Mean nearest-neighbour distance, lattice parameter c and density of crystals of space group I-42d

Using CP2K 2026.2 at the PBE+D3(BJ) level, we obtain the mean nearest-neighbour distance, lattice parameter c and density for 8 crystals of space group I-42d. The table below summarizes them. The calculations do not produce the mean atomic mass. We obtain it from the formula.

```
crystal,mean nearest-neighbour distance (Å),c (Å),mean atomic mass (u),density (g/cm³)
CuInS2,2.35,11.121,61,4.75
ZnSnAs2,2.51,11.832,83,5.42
SiS2,2.14,8.834,31,2.43
InCuSe2,2.47,11.678,84,5.68
LiInSe2,2.53,11.772,70,4.53
TlCuSe2,2.49,11.861,106,6.86
GaCuSe2,2.42,11.152,73,5.48
MgGeAs2,2.49,11.143,62,4.13
```

- The mean nearest-neighbour distance and the lattice parameter c largely move together: where the mean nearest-neighbour distance is larger, the lattice parameter c is usually larger too.
- One exception concerns LiInSe2 and TlCuSe2: LiInSe2 has the larger mean nearest-neighbour distance, 2.53 Å compared with 2.49 Å, but its lattice parameter c, 11.772 Å, is smaller than the 11.861 Å of TlCuSe2.
- We see a steady rise in the mean nearest-neighbour distance when a single element moves down its group: GaCuSe2 2.42 Å, InCuSe2 2.47 Å, TlCuSe2 2.49 Å.